For 10 crystals that contain lithium, vdW-DF calculations in SIESTA 5.4.2 yield the density, formation energy and volume per atom shown in the table. The mean atomic mass does not come from the calculations. It follows directly from the formula.

| crystal | structure | density (g/cm³) | formation energy (eV/atom) | mean atomic mass (u) | volume per atom (Å³) |
|---|---|---|---|---|---|
| Li2Mg | cubic Laves | 1.1 | -0.010 | 12.7 | 20.10 |
| LiMgH2 | P4/mmm | 1.1 | -0.086 | 8.3 | 12.41 |
| LiMg | CsCl type | 1.3 | -0.079 | 15.6 | 20.60 |
| LiV2O4 | P2_1/m | 3.6 | -2.518 | 24.7 | 11.46 |
| LiV2O4 | spinel | 3.9 | -2.576 | 24.7 | 10.57 |
| Li2Mn3SbO8 | C2/m | 4.3 | -1.955 | 30.6 | 11.70 |
| Li2TaMn3O8 | C2/m | 5.0 | -2.386 | 34.8 | 11.49 |
| Li2TaNbO6 | R-3 | 5.7 | -2.857 | 38.4 | 11.16 |
| LiAg | CsCl type | 5.7 | -0.268 | 57.4 | 16.66 |
| LiIn2Ir | Heusler | 9.7 | -0.239 | 107.2 | 18.39 |

A larger volume per atom usually goes with a higher formation energy in this set. LiMg and Li2Mg go the other way. LiMg has the larger volume per atom, 20.60 Å³ against 20.10 Å³, and still its formation energy is lower, -0.079 eV/atom against -0.010 eV/atom. Li2Mg has the highest formation energy in the table, at -0.010 eV/atom, and Li2TaNbO6 the lowest, at -2.857 eV/atom. The mean formation energy is -2.458 eV/atom over the 5 crystals that contain oxygen and -0.136 eV/atom over the others.